# Effective hole mass and effective electron mass for crystals that contain oxygen

This table collects calculated effective hole mass and effective electron mass for 15 crystals that contain oxygen, obtained with PBEsol as implemented in FLEUR. Unlike the other columns, the mean atomic mass follows from the formula alone and was not calculated.

| crystal | structure | mean atomic mass (u) | hole mass (mₑ) | electron mass (mₑ) |
|---|---|---|---|---|
| Ba4S3O | Pm-3m | 82.7 | 1.196 | 0.4 |
| LaLuO3 | P-6m2 | 72.4 | 1.557 | 0.5 |
| Lu2InSbO6 | R3 | 68.3 | 2.251 | 1.5 |
| LaCuO2 | R-3m | 58.6 | 1.292 | 0.4 |
| Cu2O | Pn-3m | 47.7 | 0.333 | 1.0 |
| GaInO3 | P6_3/mmc | 46.5 | 1.590 | 0.2 |
| K3BrO | Pm-3m | 42.6 | 1.185 | 0.3 |
| MgZn2CdO4 | Amm2 | 41.4 | 0.486 | 0.2 |
| ZrGeO4 | R-3m | 38.0 | 0.946 | 0.5 |
| NbGaO4 | Cmmm | 37.8 | 1.846 | 0.6 |
| Ga2O3 | R-3c | 37.5 | 1.380 | 0.2 |
| YScO3 | P3m1 | 36.4 | 0.859 | 0.9 |
| MgGeO2 | R-3m | 32.2 | 0.490 | 0.5 |
| AlGaO3 | R3c | 28.9 | 1.507 | 0.3 |
| NaCoO2 | R-3m | 28.5 | 4.451 | 1.1 |

In this set of crystals, the effective electron mass does not follow the effective hole mass in any clear way. For effective hole mass, the extremes are NaCoO2 with 4.451 mₑ and Cu2O with 0.333 mₑ.